## Formation energy and volume per atom computed for crystals that contain tin

Calculations with PBEsol in GPAW give the formation energy and volume per atom of the 10 crystals that contain tin shown in the table.

```json
[
  {"crystal": "Ba3SnS4", "structure": "Pm-3m", "formation energy (eV/atom)": -1.67, "volume per atom (Å³)": 30.21},
  {"crystal": "SnO2", "structure": "P6_322", "formation energy (eV/atom)": -1.31, "volume per atom (Å³)": 23.81},
  {"crystal": "Sn4Te2SeS", "structure": "P2/m", "formation energy (eV/atom)": -0.35, "volume per atom (Å³)": 27.72},
  {"crystal": "GeSnSe4", "structure": "I-4", "formation energy (eV/atom)": -0.25, "volume per atom (Å³)": 28.47},
  {"crystal": "MnNi6Sn", "structure": "P4/mmm", "formation energy (eV/atom)": -0.14, "volume per atom (Å³)": 11.61},
  {"crystal": "MnCoSn", "structure": "P6_3/mmc", "formation energy (eV/atom)": 0.01, "volume per atom (Å³)": 14.01},
  {"crystal": "AgSn2As2", "structure": "R-3m", "formation energy (eV/atom)": 0.02, "volume per atom (Å³)": 22.79},
  {"crystal": "CuAg2Sn", "structure": "I-4m2", "formation energy (eV/atom)": 0.03, "volume per atom (Å³)": 16.81},
  {"crystal": "ZrSi5SnC5", "structure": "P3m1", "formation energy (eV/atom)": 0.13, "volume per atom (Å³)": 13.01},
  {"crystal": "Si5Ge2SnC4", "structure": "Cm", "formation energy (eV/atom)": 0.36, "volume per atom (Å³)": 14.24}
]
```

The formation energy and the volume per atom tend to run in opposite directions: where the formation energy is higher, the volume per atom is usually smaller. Compare CuAg2Sn and MnNi6Sn: the formation energy is 0.03 eV/atom for CuAg2Sn and -0.14 eV/atom for MnNi6Sn, so CuAg2Sn has the higher formation energy. Its volume per atom, however, is larger: 16.81 Å³ against 11.61 Å³. Of all entries, Si5Ge2SnC4 has the highest formation energy (0.36 eV/atom) and Ba3SnS4 the lowest (-1.67 eV/atom).